### Calculated maximum gap near the Fermi level and maximum atomic spin moment for point defects in crystals that contain nitrogen

For 11 point defects in crystals that contain nitrogen, maximum gap near the Fermi level and maximum atomic spin moment were calculated with r2SCAN+D3(BJ), using the unnamed code. The table gives the results. Before these calculations, all structures had been relaxed with r2SCAN.

```
crystal     crystal structure                                             defect  max. gap near the Fermi level (eV)  max. spin moment of an atom (μB)
Sc3AlIn2N6               P31m                       Sc vacancy, cell of 35 atoms                               0.666                             0.573
Al3BN4                 Cmc2_1                        B vacancy, cell of 31 atoms                               2.600                             0.440
Hf3Ti3N4O6               Amm2                                           8.33% Cl                               1.875                             0.424
YSc4N5                   C2/m         Sc vacancy (site 2 of 2), cell of 49 atoms                               0.735                             0.418
Al2InN3                    Cm                          C-doped, cell of 36 atoms                               0.856                             0.342
CsCSN                    Pnma                          B-doped, cell of 32 atoms                               3.812                             0.288
Ga3AsN2                Cmc2_1                   F interstitial, cell of 37 atoms                               0.579                             0.244
AlGa2N3                  Imm2                         Hg-doped, cell of 30 atoms                               2.084                             0.188
AlGa7N8                    Cm                         Si-doped, cell of 48 atoms                               1.052                             0.169
Ge3N4                    P31c                          S-doped, cell of 28 atoms                               1.486                             0.136
Zr4BrN4Cl3                  –  Cl vacancy (site 1 of 2), sheet, cell of 35 atoms                               2.037                             0.075
```

Across these crystals, maximum gap near the Fermi level does not follow maximum atomic spin moment in any clear way.